The table lists band gap, ionisation energy and electron affinity for 10 films that contain oxygen, calculated with r2SCAN+rVV10 in VASP 6.6.1. All structures had been relaxed with PBE before these calculations.

| crystal | crystal structure | film | band gap (eV) | ionisation energy (eV) | electron affinity (eV) |
|---|---|---|---|---|---|
| Cu2O(111) | Pn-3m | 12.5 Å | 0.60 | 4.9 | 4.3 |
| NbVO4(100) | Imm2 | 4.0 Å | 0.96 | 4.7 | 3.8 |
| GeSnO4(010) | Cmmm | 13.3 Å | 1.21 | 7.8 | 6.6 |
| GeO2(001) | P4_12_12 | 11.0 Å | 2.29 | 8.5 | 6.2 |
| MgTi2O5(001) | Cmcm | 15.2 Å | 2.61 | 6.4 | 3.8 |
| AlNO4(100) | I-4 | 6.9 Å | 2.69 | 7.3 | 4.6 |
| TiO2(100) | – | 9 Å, O at the surface | 2.79 | 8.1 | 5.3 |
| LiPbIO(010) | C2/m | 4.1 Å | 3.46 | 5.5 | 2.0 |
| HfO2(100) | P4_2/nmc | 9.0 Å | 3.57 | 5.3 | 1.7 |
| La2O3(0001) | P-3m1 | 18.6 Å | 4.31 | 5.8 | 1.5 |

Electron affinity spans from 1.5 eV for La2O3(0001) to 6.6 eV for GeSnO4(010). Electron affinity tends to be larger where ionisation energy is higher. One exception: the ionisation energy of La2O3(0001) is higher than that of NbVO4(100), 5.8 eV against 4.7 eV, yet its electron affinity, 1.5 eV, is smaller than 3.8 eV.